### Values of surface energy, band gap and electron affinity for a set of films that contain nitrogen

Here are 13 films that contain nitrogen with their surface energy, band gap and electron affinity, calculated with r2SCAN using VASP.

| crystal | crystal structure | film | surface energy (J/m²) | band gap (eV) | electron affinity (eV) |
|---|---|---|---|---|---|
| ScAlN2(010) | Pna2_1 | 10.3 Å | 1.9 | 3.03 | 1.728 |
| Na3PN2O6(010) | Imm2 | 5.2 Å | 0.3 | 2.93 | 2.448 |
| YSc4N5(001) | I4/m | 9.1 Å | 1.2 | 0.55 | 2.948 |
| ScInN2(11-20) | P3m1 | 5.3 Å | 1.7 | 1.18 | 3.349 |
| Si3N4(0001) | P6_3/m | 5.9 Å | 2.9 | 2.78 | 3.575 |
| ScIn2N3(100) | Cmc2_1 | 16.0 Å | 1.5 | 1.51 | 4.078 |
| AlGaPN(11-20) | P3m1 | 8.7 Å | 0.4 | 1.05 | 4.117 |
| Mg2TaN3(010) | C2/m | 13.9 Å | 3.3 | 0.51 | 4.130 |
| In5AsP3N(010) | Imm2 | 8.2 Å | 0.7 | 0.58 | 4.524 |
| Si2GeN4(010) | P2_1/m | 7.4 Å | 2.7 | 1.34 | 4.676 |
| InN(10-10) | wurtzite | 12.4 Å | 1.4 | 0.35 | 4.873 |
| SiGeSnN4(010) | P2_1/m | 6.3 Å | 2.0 | 0.99 | 5.129 |
| B4PN3(010) | Cm | 4.1 Å | 1.5 | 0.46 | 5.572 |

There is a tendency for a larger band gap to come with a smaller electron affinity. Compare Si2GeN4(010) with YSc4N5(001). The band gap of Si2GeN4(010) is larger (1.34 eV against 0.55 eV), and still its electron affinity of 4.676 eV is larger than that of YSc4N5(001), which is 2.948 eV. Of all the crystals here, B4PN3(010) has the largest electron affinity (5.572 eV) and ScAlN2(010) the smallest (1.728 eV). On average, the electron affinity is 3.026 eV for the 4 crystals that contain scandium and 4.338 eV for the others.